### Data on crystals that contain oxygen: band gap, mean nearest-neighbour distance and formation energy

All band gap, mean nearest-neighbour distance and formation energy values for the 6 crystals that contain oxygen below were calculated in VASP at the r2SCAN+D3(BJ) level.

```
crystal	structure	band gap (eV)	mean nearest-neighbour distance (Å)	formation energy (eV/atom)
Al2O3	R-3c	7.294	1.850	-3.4198
Ba4SnPbO8	Cmmm	2.392	2.231	-2.5126
Hg2SnPbO5	P3m1	0.000	2.256	-0.8176
CuO2	I4_1/amd	0.000	1.846	-0.1245
MgCd2SnO4	Amm2	0.853	2.047	-1.5648
MoO2	rutile	0.000	1.995	-2.0673
```

The formation energy and the band gap tend to move in opposite directions: where the formation energy is higher, the band gap is mostly smaller. MgCd2SnO4 and MoO2 go against this: MgCd2SnO4 has the higher formation energy of the two (-1.5648 eV/atom against -2.0673 eV/atom), yet its band gap is larger (0.853 eV against 0.000 eV).